The data cover 7 selenium-doped crystals that contain arsenic. For each one the table gives the change in volume per atom and distance to the site's neighbours. We calculated them with PBE, using CP2K.

| crystal | crystal structure | defect | change in volume (%) | mean distance to neighbours (Å) |
|---|---|---|---|---|
| B2SbAs | P-4m2 | Se-doped, cell of 32 atoms | 0.49 | 2.2164 |
| RuAs2 | Pnnm | Se-doped, cell of 24 atoms | 0.50 | 2.5204 |
| Al2AsP | P-4m2 | Se-doped, cell of 32 atoms | -0.33 | 2.5694 |
| Al4SbAs3 | Pmm2 | Se-doped, cell of 32 atoms | -1.46 | 2.5873 |
| In6AsP5 | Cm | Se-doped, cell of 24 atoms | 2.57 | 2.7705 |
| Sn4As3P | Pm-3m | Se-doped, cell of 32 atoms | 1.17 | 3.0190 |
| RbSn2AsBr2 | P-6m2 | Se-doped, cell of 24 atoms | -0.53 | 3.2947 |

Se-doped RbSn2AsBr2 has the largest distance to the site's neighbours in the table, 3.2947 Å. Se-doped B2SbAs has the smallest distance to the site's neighbours, 2.2164 Å. Knowing the distance to the site's neighbours of a crystal here does not help predict its change in volume per atom.